We report the band gaps of 18 crystals of space group P2 that contain oxygen, calculated at the HSE06 level with VASP. The crystal structures had previously been relaxed with r2SCAN. The column for mean atomic mass is taken from the formula and is not a result of the calculations. Calculations of this sort leave open whether every crystal here can be made, and some remain purely theoretical.

\begin{tabular}{lrr}
\hline
crystal & band gap (eV) & mean atomic mass (u) \\
\hline
TaNbBi2O8 & 3.5 & 68 \\
LuYTa2O8 & 5.7 & 63 \\
Lu2TaNbO8 & 5.1 & 63 \\
LaLuTaNbO8 & 5.0 & 60 \\
LuTa2AlO8 & 5.2 & 58 \\
La2TaNbO8 & 5.0 & 57 \\
LaYTaNbO8 & 5.0 & 52 \\
ZrHf2TiO8 & 4.6 & 52 \\
YScTa2O8 & 5.8 & 52 \\
LaScTaNbO8 & 5.1 & 49 \\
LaYNb2O8 & 4.9 & 45 \\
Nb2GaInO8 & 4.7 & 42 \\
ZrHfTiSiO8 & 4.3 & 39 \\
TaNbAl2O8 & 4.9 & 38 \\
ZrSiGeO6 & 6.3 & 32 \\
SiGe3O8 & 4.7 & 31 \\
TiSiGeO6 & 6.1 & 27 \\
TiSiO4 & 5.3 & 23 \\
\hline
\end{tabular}

The data provide no clear evidence of a correlation between the band gap and the mean atomic mass. LuTa2AlO8 and TiSiO4 have nearly the same band gap (5.2 eV and 5.3 eV) but clearly different values of the mean atomic mass (58 u and 23 u).